## Exercise: substitution energy, distance to the site's neighbours and maximum gap near the Fermi level of chlorine-doped crystals that contain sulfur

The substitution energy, distance to the site's neighbours and maximum gap near the Fermi level of 12 chlorine-doped crystals that contain sulfur are given below. These values come from calculations with r2SCAN+D3(BJ) in VASP.

| crystal | crystal structure | defect | substitution energy (eV) | mean distance to neighbours (Å) | max. gap near the Fermi level (eV) |
|---|---|---|---|---|---|
| HfSeS | P3m1 | Cl-doped, cell of 27 atoms | -0.489 | 2.674 | 1.162 |
| PtSn2S6 | C2/m | Cl-doped, cell of 27 atoms | 0.244 | 2.710 | 1.206 |
| ZrHf2SeS5 | P3m1 | Cl-doped, cell of 36 atoms | -0.465 | 2.643 | 1.111 |
| BiSI | Pnma | Cl-doped, cell of 24 atoms | -0.462 | 2.880 | 2.082 |
| W4SeS7 | P3m1 | Cl-doped, cell of 36 atoms | 1.647 | 2.542 | 0.444 |
| ZrHfSe2S2 | P-3m1 | Cl-doped, cell of 24 atoms | -0.405 | 2.649 | 0.873 |
| HfS2 | CdI2 type | Cl-doped, cell of 27 atoms | -0.005 | 2.669 | 1.498 |
| HfSnS4 | P3m1 | Cl-doped, cell of 24 atoms | 0.061 | 2.653 | 1.475 |
| W2Te2SeS | P3m1 | Cl-doped, cell of 24 atoms | 1.371 | 2.558 | 0.251 |
| WMoTeS3 | P3m1 | Cl-doped, cell of 24 atoms | 1.593 | 2.549 | 0.257 |
| ZrHf2S6 | P-3m1 | Cl-doped, cell of 36 atoms | -0.213 | 2.671 | 1.133 |
| HfSnSeS3 | P3m1 | Cl-doped, cell of 24 atoms | 0.089 | 2.655 | 0.983 |

Next we compare the distance to the site's neighbours with the maximum gap near the Fermi level. Crystals with a larger distance to the site's neighbours mostly have a larger maximum gap near the Fermi level as well. Cl-doped ZrHf2S6 and Cl-doped HfSnS4 run against this tendency. Although Cl-doped ZrHf2S6 has the larger distance to the site's neighbours (2.671 Å, compared with 2.653 Å for Cl-doped HfSnS4), its maximum gap near the Fermi level of 1.133 eV is smaller than the 1.475 eV of Cl-doped HfSnS4. Likewise, Cl-doped HfSeS does not follow the tendency when set beside Cl-doped HfS2. Its distance to the site's neighbours of 2.674 Å is larger than the 2.669 Å of Cl-doped HfS2. Its maximum gap near the Fermi level of 1.162 eV is nevertheless smaller than the 1.498 eV of Cl-doped HfS2. Split the table into two groups. The 3 crystals that contain tungsten have a mean maximum gap near the Fermi level of 0.317 eV. The others have a mean of 1.280 eV. Every defect in this exercise is neutral. The defect energies are taken relative to the pure elements.